The table below lists the minimum direct gaps of 7 crystals of three elements, calculated with rVV10 in Quantum ESPRESSO 7.5. All structures had been relaxed with PBE+D3(BJ) before these calculations were made. Note on the columns: the mean atomic mass is obtained from the formula, not from the calculations.

```
crystal  structure  minimum direct gap (eV)  mean atomic mass (u)
YScCl6          R3                     4.01                    43
LuScCl6         R3                     3.98                    54
MgSnO2        P4mm                     1.79                    44
WTeS           R3m                     1.39                   114
Mo2Se3S       C2/m                     1.22                    77
Mo2SeS3       Pmm2                     1.16                    61
BiSbS3        C2/m                     0.55                    85
```

- Crystals with a larger minimum direct gap tend to have a lower mean atomic mass.
- An exception: WTeS has a larger minimum direct gap than Mo2SeS3 (1.39 eV and 1.16 eV), but the mean atomic mass of WTeS, 114 u, is higher than that of Mo2SeS3, 61 u.
- For the 4 entries that contain sulfur, the minimum direct gap averages 1.08 eV. For all other entries it averages 3.26 eV.